The surface energy, electron affinity and minimum direct gap given here for 9 films that contain tellurium are results of PBE calculations carried out with VASP 6.6.1.

| crystal | crystal structure | film | surface energy (J/m²) | electron affinity (eV) | minimum direct gap (eV) |
|---|---|---|---|---|---|
| PdPtTe2(11-20) | R3m | 4.0 Å | 0.4 | 4.96 | 0.376 |
| InSbTe3(010) | Cc | 12.2 Å | 0.1 | 4.21 | 0.942 |
| Cd3Te2S(100) | I-4m2 | 9.1 Å | 0.2 | 4.20 | 1.160 |
| Sb2Te2Se(010) | Cm | 8.4 Å | 0.2 | 4.02 | 1.031 |
| ZnCd3Te2Se2(11-20) | P3m1 | 6.7 Å | 0.2 | 3.87 | 1.723 |
| Zn4CdTe2S3(11-20) | R3m | 8.3 Å | 0.2 | 3.84 | 1.703 |
| SnPb4Te4Se(11-20) | R3m | 9.1 Å | 0.2 | 3.84 | 0.935 |
| Mg2ZnHgTe4(11-20) | R3m | 6.9 Å | 0.2 | 3.77 | 1.585 |
| Be2Cd2TeS3(11-20) | P3m1 | 3.9 Å | -0.1 | 3.32 | 2.714 |

The electron affinity ranges from 3.32 eV for Be2Cd2TeS3(11-20) to 4.96 eV for PdPtTe2(11-20). The electron affinity mostly decreases as the minimum direct gap increases. This does not hold for Cd3Te2S(100) and SnPb4Te4Se(11-20). The minimum direct gap of Cd3Te2S(100) is larger, 1.160 eV against 0.935 eV, while its electron affinity is larger, 4.20 eV against 3.84 eV. A further exception is found for ZnCd3Te2Se2(11-20) and Mg2ZnHgTe4(11-20): the minimum direct gap of ZnCd3Te2Se2(11-20) is larger (1.723 eV against 1.585 eV), yet its electron affinity is larger than that of Mg2ZnHgTe4(11-20) (3.87 eV against 3.77 eV).